## Calculated band gaps of crystals of space group Cc

We calculated the band gaps for 9 crystals of space group Cc and collected the results in the table below. The method was LDA, and the program was GPAW 26.7.0. As a first step, done beforehand, the crystal structures had been relaxed with r2SCAN. Unlike the other columns, the mean atomic mass needed no calculation. We worked it out from the formula.

```json
[
  {"crystal": "Ga2Se3", "mean atomic mass (u)": 75, "band gap (eV)": 0.987},
  {"crystal": "GaIn2AsP2", "mean atomic mass (u)": 73, "band gap (eV)": 0.312},
  {"crystal": "Ca2MgSe3", "mean atomic mass (u)": 57, "band gap (eV)": 2.683},
  {"crystal": "GaInS3", "mean atomic mass (u)": 56, "band gap (eV)": 1.098},
  {"crystal": "TiSeS", "mean atomic mass (u)": 53, "band gap (eV)": 1.145},
  {"crystal": "AsNO", "mean atomic mass (u)": 35, "band gap (eV)": 2.521},
  {"crystal": "Ca2MgS3", "mean atomic mass (u)": 33, "band gap (eV)": 3.217},
  {"crystal": "SiO2", "mean atomic mass (u)": 20, "band gap (eV)": 5.534},
  {"crystal": "NaH3SeO5", "mean atomic mass (u)": 18, "band gap (eV)": 3.791}
]
```

The mean atomic mass and the band gap tended to move in opposite directions. Crystals whose mean atomic mass was higher mostly had a band gap that was smaller. The trend breaks for Ca2MgSe3 and TiSeS. Although the mean atomic mass of Ca2MgSe3 is higher (57 u, compared with 53 u for TiSeS), the band gap of Ca2MgSe3 is larger (2.683 eV, compared with 1.145 eV). The largest band gap in the table belonged to SiO2, with 5.534 eV, and the smallest to GaIn2AsP2, with 0.312 eV. The 3 crystals that contain oxygen had a mean band gap of 3.949 eV. For the other crystals the mean was 1.574 eV.